Listed: 13 crystals that contain platinum, with their Debye temperature, longitudinal speed of sound and Poisson's ratio from PBEsol calculations in VASP 6.6.1.

```
crystal       structure  elastic Debye temperature (K)  longitudinal speed of sound (km/s)  Poisson's ratio
VPt                Pmma                          413.1                                 5.5           0.2881
ZrPt3        Cu3Au type                          343.6                                 4.8           0.2953
PtW                Pmma                          377.0                                 5.1           0.2866
InPtSn     half-Heusler                          209.8                                 3.7           0.3586
LuYPt2Sb2         P-4m2                          260.6                                 4.1           0.2948
PtRu5             P-6m2                          481.4                                 6.3           0.2819
Pt2SeS           P4/mmm                          218.3                                 4.1           0.4022
CuPt2W           P4/mmm                          349.5                                 4.7           0.2985
Nb2Al3Pt       P6_3/mmc                          481.6                                 6.3           0.2471
ZnNiPt2          P4/mmm                          311.9                                 4.5           0.3430
LaPt               Cmcm                          169.9                                 3.3           0.3818
Co3PtSi4             R3                          469.8                                 6.3           0.3328
Fe2PdPt            Pmmm                          389.6                                 5.2           0.2973
```

Of all entries, Pt2SeS has the highest Poisson's ratio and Nb2Al3Pt the lowest: 0.4022 and 0.2471. In most cases, the crystal with the higher Poisson's ratio has the lower Debye temperature. Co3PtSi4 and LuYPt2Sb2 go against this. Co3PtSi4 has the higher Poisson's ratio (0.3328 against 0.2948), yet its Debye temperature is higher: 469.8 K against 260.6 K. LuYPt2Sb2 and Fe2PdPt have nearly the same Poisson's ratio (0.2948 and 0.2973) but clearly different Debye temperatures: 260.6 K and 389.6 K.